**Computed distance to the site's neighbours, density of states near the Fermi level and change in volume per atom of point defects in crystals that contain tin**

The table lists the distance to the site's neighbours, density of states near the Fermi level and change in volume per atom of 6 point defects in crystals that contain tin, all calculated with BEEF-vdW in VASP 6.6.1.

```
crystal	crystal structure	defect	mean distance to neighbours (Å)	DOS within 0.4 eV of the Fermi level (states/eV per atom)	change in volume (%)
InNi3Sn2	P6/mmm	Ga-doped, cell of 36 atoms	2.590	0.46	-0.838
Pt2Sn3	P6_3/mmc	16.7% Ga	3.027	0.36	-3.646
PtSn2	fluorite	Ni-doped, cell of 24 atoms	2.783	0.41	-1.306
Pd9Sn2Bi	P4/mmm	Pb-doped, cell of 24 atoms	2.923	0.37	0.984
Pt3Sn4	R-3m	6.25% Pb	3.011	0.37	0.844
V3Sn	Pm-3n	16.7% Mo	2.897	1.23	1.601
```

Sorting the table by density of states near the Fermi level shows the distance to the site's neighbours decreasing for the most part. V3Sn with 16.7% Mo and Ga-doped InNi3Sn2 do not fit the pattern. With 1.23 states/eV per atom, V3Sn with 16.7% Mo has a higher density of states near the Fermi level than Ga-doped InNi3Sn2 with 0.46 states/eV per atom, yet the distance to the site's neighbours of V3Sn with 16.7% Mo (2.897 Å) is larger than that of Ga-doped InNi3Sn2 (2.590 Å). Pt2Sn3 with 16.7% Ga shows the largest distance to the site's neighbours in the table (3.027 Å), Ga-doped InNi3Sn2 the smallest (2.590 Å).